I used SevenNet 0.13.0 with SevenNet-0 to calculate the mean nearest-neighbour distance and surface energy of the 11 films that contain silicon in this table.

| crystal | crystal structure | film | mean nearest-neighbour distance (Å) | surface energy (J/m²) |
|---|---|---|---|---|
| Si2GeN4(010) | P2_1/m | 5.9 Å | 1.69 | 2.307 |
| LaTaSi2O8(100) | I-4m2 | 10.3 Å | 1.74 | 0.368 |
| CoRuSi2(100) | P2_1 | 9.2 Å | 2.32 | 1.888 |
| MnSi(001) | P2_13 | 6.7 Å | 2.33 | 1.844 |
| NiPtSi(100) | I-4m2 | 7.8 Å | 2.36 | 1.391 |
| HfNi2Si2(100) | I4/mmm | 5.6 Å | 2.36 | 1.807 |
| NiIrSi2(110) | Pmm2 | 6.7 Å | 2.37 | 0.823 |
| RuSi(001) | P2_13 | 9.4 Å | 2.40 | 1.180 |
| TiNbSi4(010) | P2_1/m | 7.1 Å | 2.46 | 1.429 |
| TiSi2(001) | Fddd | 4.3 Å | 2.54 | 1.383 |
| Ta2Si(101) | I4/mcm | 7.9 Å | 2.58 | 2.471 |

Ta2Si(101) has the highest surface energy in the table, 2.471 J/m², and LaTaSi2O8(100) has the lowest surface energy, 0.368 J/m². I see no clear relation between surface energy and mean nearest-neighbour distance in this table.